**Density of states near the Fermi level, density, volume per atom and formation energy of crystals that contain vanadium**

The values of density of states near the Fermi level, density, volume per atom and formation energy below were calculated, not measured. They cover 9 crystals that contain vanadium and were obtained with PBE in the unnamed plane-wave code.

```
crystal	structure	DOS within 0.2 eV of the Fermi level (states/eV per atom)	density (g/cm³)	volume per atom (Å³)	formation energy (eV/atom)
VCoSi2	P4/mmm	0.9	5.8	11.81	-0.33
Ta2NbVN4	P3m1	0.4	9.3	12.55	-0.77
TaV2	cubic Laves	1.3	10.4	15.12	-0.11
VMoO5	I4mm	0.3	3.2	16.64	-2.02
VWO5	I4mm	0.3	4.4	16.80	-2.11
VMnB2S6	R-3	0.5	3.1	16.95	-0.46
BaVS3	P6_3/mmc	0.7	4.2	22.35	-1.40
Ca3VAs2C	P-6m2	0.6	3.5	22.50	-0.30
VSnPbC	Pmm2	0.6	7.0	22.93	0.60
```

VSnPbC has the highest formation energy in the table, at 0.60 eV/atom. VWO5 has the lowest, at -2.11 eV/atom. On the whole, the formation energy follows the density of states near the Fermi level upward. VCoSi2 and VSnPbC go against the tendency. The density of states near the Fermi level is higher for VCoSi2, at 0.9 states/eV per atom against 0.6 states/eV per atom. Its formation energy is still lower, at -0.33 eV/atom against 0.60 eV/atom.